Crystals that contain tantalum and their calculated volume per atom and formation energy

The entries in the table are the volume per atom and formation energy of 17 crystals that contain tantalum, computed with PBEsol in the unnamed code. The mean atomic mass is simply obtained from the formula, whereas the other values come from the calculations.

| crystal | structure | mean atomic mass (u) | volume per atom (Å³) | formation energy (eV/atom) |
|---|---|---|---|---|
| LuTaS2 | P-6m2 | 105 | 20.21 | −1.0631 |
| ZrTa8Nb | P-1 | 163 | 18.02 | 0.0518 |
| Ta2Ag | CdI2 type | 157 | 17.53 | 0.3685 |
| TaGe3 | I4/mmm | 100 | 16.78 | 0.1764 |
| TiTa2W | Heusler | 148 | 16.66 | −0.0194 |
| TiTaAl2 | P4/mmm | 71 | 16.08 | −0.3163 |
| Ta2NbAl12W | Pmmm | 60 | 15.41 | −0.2989 |
| TiTaSi2 | P-6m2 | 71 | 15.12 | −0.4582 |
| TaRu2W | Heusler | 142 | 15.10 | 0.0891 |
| TaSi2 | P6_422 | 79 | 14.30 | −0.5831 |
| TiTa3Si8 | C222 | 68 | 14.18 | −0.5877 |
| TiTaAl2Ru4 | R-3m | 86 | 14.03 | −0.7344 |
| TaC | zinc blende | 96 | 13.74 | −0.0670 |
| LaTaO4 | C2/c | 64 | 13.53 | −3.2937 |
| Ba2TiTaO6 | Fm-3m | 60 | 13.04 | −3.1578 |
| ZrTa2Nb2N5 | I4/mmm | 71 | 10.77 | −1.2686 |
| TiTaVC3 | Imm2 | 53 | 9.91 | −0.7214 |

Of the crystals listed, LuTaS2 has the largest volume per atom, 20.21 Å³, and TiTaVC3 the smallest, 9.91 Å³. On the whole, the mean atomic mass is higher where the volume per atom is larger. The trend does not hold for Ta2NbAl12W and TaC. With 15.41 Å³, Ta2NbAl12W has the larger volume per atom (against 13.74 Å³ for TaC), but its mean atomic mass is lower: 60 u against 96 u. Another case of this kind is TiTaAl2 compared with TaRu2W. Although the volume per atom of TiTaAl2 (16.08 Å³) is larger than that of TaRu2W (15.10 Å³), the mean atomic mass of TiTaAl2 (71 u) is lower than that of TaRu2W (142 u). Although the volume per atom is almost equal for TiTaSi2 (15.12 Å³) and TaRu2W (15.10 Å³), the mean atomic mass differs markedly, 71 u against 142 u.